Calculated minimum direct gaps for crystals that contain cadmium

This table holds the minimum direct gaps of 12 crystals that contain cadmium. The numbers come from HSE06 calculations run in the unnamed plane-wave code. We did not relax the structures with the same method. The relaxation was done before, with PBEsol. The mean atomic mass does not come from the calculations. You can get it from the formula alone.

\begin{tabular}{lrrr}
\hline
crystal & structure & minimum direct gap (eV) & mean atomic mass (u) \\
\hline
ZnCd3SeS3 & R3m & 2.2 & 72.2 \\
TiCd2SiO6 & Fm-3m & 2.2 & 39.7 \\
CdCu2SiTe4 & I-42m & 1.3 & 97.2 \\
HgCdSe2 & P3m1 & 0.6 & 117.7 \\
Cd2Ge2Sb3P & C2 & 0.5 & 95.8 \\
Ca3CdO4 & P4/mmm & 3.7 & 37.1 \\
ZnCdSe2 & P3m1 & 1.8 & 83.9 \\
Cd3Hg3Te4Se2 & P3m1 & 0.4 & 133.9 \\
RbCdF3 & cubic perovskite & 7.0 & 51.0 \\
Cd2SeS & P3m1 & 1.8 & 84.0 \\
Mg3CdO4 & Pm & 3.3 & 31.2 \\
Ca5CdO6 & Cm & 4.0 & 34.1 \\
\hline
\end{tabular}

Compare the minimum direct gap and mean atomic mass columns. Mostly, where the minimum direct gap is larger, the mean atomic mass is lower. Compare RbCdF3 (minimum direct gap 7.0 eV, mean atomic mass 51.0 u) with Mg3CdO4 (minimum direct gap 3.3 eV, mean atomic mass 31.2 u). RbCdF3 has the larger minimum direct gap, yet the higher mean atomic mass. 5 crystals in the table contain selenium. Their mean minimum direct gap is 1.4 eV. For the others, the mean is 3.1 eV. The minimum direct gap is largest for RbCdF3 (7.0 eV) and smallest for Cd3Hg3Te4Se2 (0.4 eV).